Minimum direct gap and lattice parameter a across crystals with the Heusler structure

For 6 crystals with the Heusler structure we have calculated the minimum direct gap and lattice parameter a with LDA, using GPAW 26.7.0, and the results are collected in the following table.

| crystal | minimum direct gap (eV) | a (Å) |
|---|---|---|
| NaLi2P | 2.5 | 6.1230 |
| NaLi2Sb | 1.9 | 6.6579 |
| NaLi2As | 1.8 | 6.2872 |
| CsNa2P | 1.1 | 7.3929 |
| NaLi2Bi | 0.8 | 6.8114 |
| CsNa2As | 0.7 | 7.5276 |

In most cases, a crystal with a larger minimum direct gap has a smaller lattice parameter a, though this should be read as a tendency rather than a strict rule. Looking closely, NaLi2Sb and NaLi2As do not fit the pattern. The minimum direct gap is 1.9 eV for NaLi2Sb and 1.8 eV for NaLi2As, while the lattice parameter a is 6.6579 Å for NaLi2Sb and 6.2872 Å for NaLi2As, so the lattice parameter a of NaLi2Sb is larger. In the series NaLi2P 6.1230 Å, NaLi2As 6.2872 Å, NaLi2Sb 6.6579 Å, NaLi2Bi 6.8114 Å, only one element changes, moving down a group of the periodic table, and the lattice parameter a rises at every step.